The following table gives calculated values of the electron affinity, ionisation energy and mean nearest-neighbour distance for 15 films that contain zinc. All calculations were carried out with PBE in SIESTA 5.4.2.

| crystal | crystal structure | film | electron affinity (eV) | ionisation energy (eV) | mean nearest-neighbour distance (Å) |
|---|---|---|---|---|---|
| ZnO(10-10) | wurtzite | 5.7 Å | 4.20 | 5.80 | 1.907 |
| MgZn2O3(100) | C2 | 14.5 Å | 3.90 | 5.57 | 1.973 |
| ZnSiP2(11-20) | R3m | 7.6 Å | 4.56 | 5.17 | 2.255 |
| MgZn4S5(11-20) | R3m | 7.8 Å | 3.22 | 6.15 | 2.331 |
| ZnS(110) | zinc blende | 11.6 Å | 3.70 | 6.20 | 2.337 |
| Zn5Se2S3(110) | – | 10 Å, Se at the surface | 3.51 | 5.67 | 2.340 |
| Zn2SeS(11-20) | P3m1 | 5.9 Å | 3.48 | 6.13 | 2.364 |
| MgZnHgS3(11-20) | P3m1 | 7.9 Å | 3.92 | 5.95 | 2.404 |
| ZnCdSeS(11-20) | P3m1 | 8.2 Å | 3.85 | 5.97 | 2.419 |
| ZnSe(10-10) | – | 14 Å, Se at the surface | 4.01 | 5.71 | 2.451 |
| ZnSnSbAs(110) | – | 9 Å, As at the surface | 4.36 | 4.59 | 2.618 |
| ZnTe(10-10) | wurtzite | 7.5 Å | 3.51 | 5.35 | 2.642 |
| BaZn2As2(101) | I4/mmm | 3.9 Å | 2.87 | 3.76 | 2.652 |
| Zn4CdTe5(100) | I-4m2 | 6.6 Å | 3.36 | 5.13 | 2.685 |
| ZnSnSb2(110) | – | 9 Å, Sb at the surface | 4.23 | 4.27 | 2.726 |

The values of the electron affinity spanned the range between BaZn2As2(101), with 2.87 eV, and ZnSiP2(11-20), with 4.56 eV. The values of the electron affinity were scattered without a clear pattern when set against the ionisation energy. Although ZnSiP2(11-20) and Zn4CdTe5(100) hardly differed in ionisation energy (5.17 eV against 5.13 eV), they differed clearly in electron affinity, which was 4.56 eV for ZnSiP2(11-20) and 3.36 eV for Zn4CdTe5(100).